**Crystals that contain tin: volume per atom and bulk modulus**

10 crystals that contain tin listed. Their volume per atom and bulk modulus were calculated with MACE-MPA-0, run in MACE 0.3.16.

```json
[
  {"crystal": "HfSiGeSnO8", "structure": "C2", "volume per atom (Å³)": 19.322, "bulk modulus (GPa)": 12.89},
  {"crystal": "Sn2As2O7", "structure": "P2_1/c", "volume per atom (Å³)": 17.720, "bulk modulus (GPa)": 19.04},
  {"crystal": "BaTiSnPbO6", "structure": "Imm2", "volume per atom (Å³)": 15.185, "bulk modulus (GPa)": 61.23},
  {"crystal": "Hf3Sn3P5N3", "structure": "P-6", "volume per atom (Å³)": 24.157, "bulk modulus (GPa)": 65.74},
  {"crystal": "HfFe5Ge2Sn2", "structure": "Cm", "volume per atom (Å³)": 16.177, "bulk modulus (GPa)": 83.02},
  {"crystal": "Si2SnC", "structure": "I-42d", "volume per atom (Å³)": 17.056, "bulk modulus (GPa)": 87.55},
  {"crystal": "Si4GeSnC2", "structure": "Pm", "volume per atom (Å³)": 16.787, "bulk modulus (GPa)": 97.63},
  {"crystal": "CaMgSn2O6", "structure": "R3", "volume per atom (Å³)": 12.677, "bulk modulus (GPa)": 129.00},
  {"crystal": "MnSnO3", "structure": "R3c", "volume per atom (Å³)": 12.409, "bulk modulus (GPa)": 169.78},
  {"crystal": "ZrSiGeSnO8", "structure": "Imm2", "volume per atom (Å³)": 10.938, "bulk modulus (GPa)": 187.41}
]
```

Volume per atom and bulk modulus tend to move in opposite directions here. There are exceptions. Not all pairs follow. For Si2SnC, volume per atom is 17.056 Å³ and bulk modulus is 87.55 GPa. For BaTiSnPbO6, volume per atom is 15.185 Å³ and bulk modulus is 61.23 GPa. So the larger volume per atom comes with the higher bulk modulus here.

Split the table. The 3 crystals that contain hafnium have a mean bulk modulus of 53.88 GPa. The remaining ones have 107.38 GPa. Bulk modulus runs from 12.89 GPa for HfSiGeSnO8 up to 187.41 GPa for ZrSiGeSnO8.